Here are 14 crystals of space group P4/mbm together with their elastic constant C33, bulk modulus and Young's modulus. These values are calculated, not measured: the method is PET-OMat-S, and the program is UPET.

| crystal | C33 (GPa) | bulk modulus (GPa) | Young's modulus (GPa) |
|---|---|---|---|
| Ta2NbB2 | 430.2 | 251.9 | 391.83 |
| Ti2CrB2 | 391.6 | 215.3 | 394.26 |
| Zr2CrB2 | 330.8 | 170.8 | 277.22 |
| TiTa2Si2 | 309.1 | 187.0 | 289.94 |
| Hf2TaSi2 | 233.0 | 166.1 | 261.15 |
| Ti2IrSi2 | 231.9 | 177.1 | 265.81 |
| Ti2RuSi2 | 194.7 | 167.8 | 237.57 |
| Hf3Ga2 | 141.3 | 122.3 | 167.98 |
| Y2TiGe2 | 139.6 | 85.0 | 132.82 |
| Sc2Pd2Pb | 139.2 | 92.6 | 97.16 |
| Gd2AgGe2 | 129.5 | 69.1 | 96.17 |
| Sc2Ag2Sn | 112.5 | 77.7 | 90.42 |
| CaY2Ge2 | 96.1 | 61.7 | 93.23 |
| Li2Sc2Sn | 63.7 | 46.5 | 44.84 |

- In most rows, the elastic constant C33 is higher when the Young's modulus is higher. This is a tendency rather than a strict rule.
- Compare Ti2CrB2 and Ta2NbB2. Ti2CrB2 has the higher Young's modulus, 394.26 GPa against 391.83 GPa. But its elastic constant C33, 391.6 GPa, is lower than the 430.2 GPa of Ta2NbB2.
- The 3 crystals that contain boron have a mean Young's modulus of 354.44 GPa. For the others, the mean is 161.55 GPa.
- The Young's modulus ranges from 44.84 GPa for Li2Sc2Sn up to 394.26 GPa for Ti2CrB2.